Listed: surface energy, work function and mean nearest-neighbour distance of 10 films with (100) faces, computed with PBEsol in VASP.

| crystal | crystal structure | film | surface energy (J/m²) | work function (eV) | mean nearest-neighbour distance (Å) |
|---|---|---|---|---|---|
| Sb2Te3(100) | Immm | 6.5 Å | 0.285 | 4.72 | 2.963 |
| CuSe2(100) | Pnnm | 5.0 Å | 0.525 | 5.09 | 2.361 |
| PtRu3(100) | Imm2 | 5.4 Å | 3.270 | 4.84 | 2.528 |
| CeFeSi(100) | P4/nmm | 6.0 Å | 1.611 | 3.24 | 2.423 |
| VPd3(100) | I4/mmm | 3.8 Å | 2.088 | 4.98 | 2.510 |
| In3AsPN(100) | Imm2 | 8.0 Å | 0.610 | 4.80 | 2.349 |
| TaWO4(100) | Cmmm | 14.0 Å | 1.475 | 4.52 | 1.974 |
| RuAs2(100) | Pnnm | 8.1 Å | 2.292 | 4.82 | 2.391 |
| NbAs2(100) | C2/m | 12.2 Å | 1.655 | 4.69 | 2.611 |
| Ca2MgZnPd(100) | Imm2 | 4.4 Å | 0.788 | 2.91 | 2.659 |

No consistent trend links the work function to the mean nearest-neighbour distance across these crystals. The mean nearest-neighbour distance ranges from 1.974 Å for TaWO4(100) to 2.963 Å for Sb2Te3(100).